**Computed values for crystals of three elements: Fermi velocity and density of states near the Fermi level**

For 8 crystals of three elements I ran revPBE calculations in SIESTA. The table shows the resulting Fermi velocity and density of states near the Fermi level. The structures were relaxed beforehand with PBEsol, not with the method used for these values. I didn't compute the mean atomic mass. It is simply worked out from the formula.

| crystal | structure | mean atomic mass (u) | mean Fermi velocity (×10⁵ m/s) | DOS within 0.2 eV of the Fermi level (states/eV per atom) |
|---|---|---|---|---|
| MnWB2 | Amm2 | 65 | 4.210 | 0.408 |
| WMoN2 | P-3m1 | 77 | 7.409 | 0.434 |
| TiTaGe2 | Cmmm | 94 | 4.470 | 0.501 |
| TaFeRu2 | Heusler | 110 | 3.661 | 0.517 |
| InAuP2 | R3m | 93 | 6.180 | 0.545 |
| VSnH | P-6m2 | 57 | 2.628 | 0.778 |
| VFeRu2 | Heusler | 77 | 3.110 | 0.798 |
| Ni2WSn | Heusler | 105 | 2.789 | 1.089 |

Of all the entries, Ni2WSn comes out with the highest density of states near the Fermi level (1.089 states/eV per atom), while the lowest density of states near the Fermi level belongs to MnWB2 (0.408 states/eV per atom). Crystals with a higher Fermi velocity mostly have a lower density of states near the Fermi level, though not in every case. It doesn't hold for every pair. For InAuP2 I get a Fermi velocity of 6.180 ×10⁵ m/s and a density of states near the Fermi level of 0.545 states/eV per atom, for MnWB2 a Fermi velocity of 4.210 ×10⁵ m/s and a density of states near the Fermi level of 0.408 states/eV per atom, so InAuP2 has the higher Fermi velocity but its density of states near the Fermi level is higher.